We calculated the elastic constant C12, band gap, elastic constant C44 and transverse speed of sound of 18 crystals of space group R-3m with PBE, using VASP 6.6.1. The results are shown in the table below.

| crystal | C12 (GPa) | band gap (eV) | C44 (GPa) | transverse speed of sound (km/s) |
|---|---|---|---|---|
| BaPbF4 | 45.60 | 4.716 | 23.8 | 1.933 |
| CsRbH2 | 5.10 | 2.512 | 8.4 | 1.585 |
| NaAgCl2 | 26.86 | 2.484 | 5.8 | 1.392 |
| KYS2 | 24.37 | 2.356 | 25.0 | 3.024 |
| LiYS2 | 31.62 | 1.955 | 19.2 | 2.952 |
| RbLi6BiO6 | 56.29 | 1.501 | 47.1 | 3.229 |
| Sr2NF | 32.23 | 1.468 | 24.1 | 2.703 |
| KBiS2 | 20.58 | 1.444 | 23.1 | 2.217 |
| NaLi6BiO6 | 68.25 | 1.401 | 36.9 | 2.548 |
| Y2ScInN4 | 98.71 | 0.843 | 85.3 | 4.065 |
| MnS | 46.82 | 0.711 | 41.1 | 3.121 |
| Pb2TeSe | 21.17 | 0.624 | 38.6 | 1.791 |
| Zr3PtS8 | 23.69 | 0.474 | 16.3 | 2.256 |
| HfGeN2 | 78.92 | 0.221 | 72.4 | 3.307 |
| GeSnN2 | 96.54 | 0.000 | 54.7 | 3.156 |
| PbSnS2 | 27.31 | 0.000 | 44.0 | 2.231 |
| Sn2SeS | 26.66 | 0.000 | 43.7 | 2.330 |
| TiAlC2 | 138.98 | 0.000 | 79.1 | 4.788 |

The crystal with the highest elastic constant C44 is Y2ScInN4 (85.3 GPa), and the one with the lowest elastic constant C44 is NaAgCl2 (5.8 GPa). There is a tendency in the table: where the elastic constant C44 is higher, the transverse speed of sound is usually higher as well. It is a tendency, not a strict law, so some crystals may not follow it. Pb2TeSe does not follow this pattern. Its elastic constant C44 of 38.6 GPa is higher than the 19.2 GPa of LiYS2, yet its transverse speed of sound, 1.791 km/s, is lower than that of LiYS2 (2.952 km/s). It helps to compare groups. Among the 4 crystals that contain nitrogen, the elastic constant C44 averages 59.1 GPa, whereas the remaining crystals average 32.3 GPa. With PBE, calculated band gaps are usually somewhat smaller than measured ones.